# Calculated minimum optical phonon frequency and formation energy for crystals that contain nickel

Below are minimum optical phonon frequency and formation energy of 6 crystals that contain nickel. All values were calculated with SevenNet-l3i5 in SevenNet.

```
crystal               min. optical phonon at Γ (cm⁻¹)  formation energy (eV/atom)
Ta2Ni (antifluorite)                           138.79                        0.16
Co2NiRh (P3m1)                                  83.05                        0.03
Fe2CoNi (Pmmm)                                  90.04                       -0.08
CoNiRuGe6 (P3m1)                                31.58                       -0.19
Ti3Ni5 (Im-3m)                                -108.61                       -0.35
HfNi3PtSi (P3m1)                               -54.63                       -0.52
```

Formation energy is highest for Ta2Ni (0.16 eV/atom) and lowest for HfNi3PtSi (-0.52 eV/atom). On the whole, minimum optical phonon frequency follows formation energy: the higher the formation energy, the higher the minimum optical phonon frequency, with exceptions. Compare Co2NiRh and Fe2CoNi. Co2NiRh has a higher formation energy (0.03 eV/atom vs -0.08 eV/atom), but its minimum optical phonon frequency is lower: 83.05 cm⁻¹ vs 90.04 cm⁻¹. Imaginary frequencies are written as negative values here. Any such value means the structure is not stable in this form.